Table of volume per atom and formation energy for crystals of space group P4/mmm that contain selenium

The table lists volume per atom and formation energy for 8 crystals of space group P4/mmm that contain selenium, calculated with PBEsol in SIESTA 5.4.2.

```
crystal     volume per atom (Å³)  formation energy (eV/atom)
CdPtTeSe                  22.054                       -0.14
ZnHg3Te3Se                25.300                       -0.14
Ge2TeSe                   24.526                       -0.16
Ge2SeS                    20.975                       -0.30
Sn2TeSe                   29.447                       -0.37
SnPbTeSe                  30.721                       -0.41
Pb2TeSe                   31.550                       -0.47
Sn2SeS                    25.670                       -0.51
```

- In Ge2TeSe -0.16 eV/atom, Sn2TeSe -0.37 eV/atom, Pb2TeSe -0.47 eV/atom, only one element changes, and the formation energy decreases with each step down its group.
- Crystals with a higher formation energy tend to have a smaller volume per atom.
- Against the trend, ZnHg3Te3Se, although its formation energy (-0.14 eV/atom) is higher than that of Ge2SeS (-0.30 eV/atom), has a volume per atom of 25.300 Å³, which is larger than the 20.975 Å³ of Ge2SeS.
- Mean formation energy: -0.43 eV/atom for the 3 crystals that contain tin, -0.24 eV/atom for the rest.